The following table reports calculated values of the elastic constant C33, density, elastic constant C44 and elastic constant C12 for 7 crystals of space group R3m, obtained at the PET-OMAD-S level in UPET 0.3.1.

| crystal | C33 (GPa) | density (g/cm³) | C44 (GPa) | C12 (GPa) |
|---|---|---|---|---|
| SnPb4Te4Se | 52.5 | 8.0 | 40.48 | 22.47 |
| AlIn6Sb7 | 85.5 | 5.5 | 18.72 | 27.63 |
| Li4Ag2PbBi | 92.1 | 7.4 | 15.07 | 30.45 |
| Ga2In3Sb4P | 92.8 | 5.5 | 19.80 | 29.42 |
| ScCdPS | 99.0 | 3.7 | 6.79 | 55.02 |
| In3BP4 | 166.8 | 4.6 | 29.44 | 56.71 |
| HfNbSiC | 269.9 | 8.9 | 43.69 | 111.72 |

The data suggest that the elastic constant C44 is generally higher in crystals whose density is higher. One pair that goes against it is Li4Ag2PbBi and In3BP4. Although Li4Ag2PbBi has the higher density, 7.4 g/cm³ compared with 4.6 g/cm³, its elastic constant C44 of 15.07 GPa is lower than the 29.44 GPa of In3BP4. The elastic constant C44 spans the range from 6.79 GPa for ScCdPS to 43.69 GPa for HfNbSiC.